Minimum direct gap, layer spacing and electron affinity for a set of sheets that contain zirconium

For 8 sheets that contain zirconium, the table gives minimum direct gap, layer spacing and electron affinity. The values come from LDA calculations that I run in CP2K.

```
crystal,form,minimum direct gap (eV),layer spacing (Å),electron affinity (eV)
ZrSe2,2 layers,0.98,6.000,5.4
ZrS3,2 layers,1.00,8.711,5.0
ZrBrN,3 layers,1.73,8.483,5.0
ZrTiSn2S8,2 layers,0.70,5.619,6.0
Zr3Se2S4,2 layers,0.71,5.793,5.6
Zr2Se3S,2 layers,0.30,5.938,5.5
ZrS2,"parallel, S over a deeper S",1.51,5.631,5.7
ZrNCl,2 layers,2.09,8.960,5.1
```

I see a tendency for the electron affinity to be smaller in crystals whose layer spacing is larger. Against this tendency, ZrNCl has a larger layer spacing than ZrBrN (8.960 Å against 8.483 Å) and yet a larger electron affinity (5.1 eV against 5.0 eV). The mean electron affinity is 5.6 eV among the crystals that contain sulfur (there are 5) and 5.2 eV among the others.